optB86b-vdW calculations in VASP gave the minimum direct gaps listed here for 15 crystals of two elements. These calculations used structures relaxed previously with PBE+D3(BJ). Mean atomic masses were taken from the formulas and were not a result of the calculations.

| crystal | mean atomic mass (u) | minimum direct gap (eV) |
|---|---|---|
| InTe (P-6m2) | 121 | 0.2 |
| Bi2Te3 (R-3m) | 160 | 0.2 |
| CuCl (zinc blende) | 49 | 0.6 |
| CuCl (wurtzite) | 49 | 0.6 |
| GaSe (P-6m2) | 74 | 0.7 |
| HfS3 (P2_1/m) | 69 | 1.1 |
| GeS2 (P4_2/nmc) | 46 | 1.2 |
| Sb2S3 (Pnma) | 68 | 1.2 |
| MoSe2 (P6_3/mmc) | 85 | 1.5 |
| CuCl (I4_1/amd) | 49 | 1.5 |
| SnS2 (CdI2 type) | 61 | 1.6 |
| MoS2 (P6_3/mmc) | 53 | 1.7 |
| SnO (Pmn2_1) | 67 | 1.9 |
| BiI3 (P-31m) | 147 | 2.2 |
| CuCl (P4_2/ncm) | 49 | 2.2 |

Across these crystals, the minimum direct gap showed no clear dependence on the mean atomic mass.